Using GPAW, the densities of states near the Fermi level of 11 crystals of space group Pm were calculated with PBE. The results are set out in the table below. The calculations use structures that had previously been relaxed with PBEsol. Note the difference in kind: the mean atomic mass comes from the formula, not from the calculations.

```
crystal	mean atomic mass (u)	DOS within 0.2 eV of the Fermi level (states/eV per atom)
HfCoIr2Si4	91.78	0.37
Co3NiSi2Ge2	54.62	0.37
Ni3PtSi2Ge2	71.57	0.31
Pt4SiGe3	128.29	0.24
Ti3NbSi4	43.61	0.48
InNi3Cu3Bi	86.31	0.53
ZrTi3Si2Ge2	54.53	0.37
PdPt2RuSi2Ge2	99.89	0.30
ZrPt3Si3Ge	104.17	0.44
Al2Ga2SbN3	44.65	0.23
Ag4AuPdSn2	121.54	0.31
```

Knowing the density of states near the Fermi level of a crystal in this table tells us little about its mean atomic mass. The density of states near the Fermi level ranges from 0.23 states/eV per atom for Al2Ga2SbN3 to 0.53 states/eV per atom for InNi3Cu3Bi.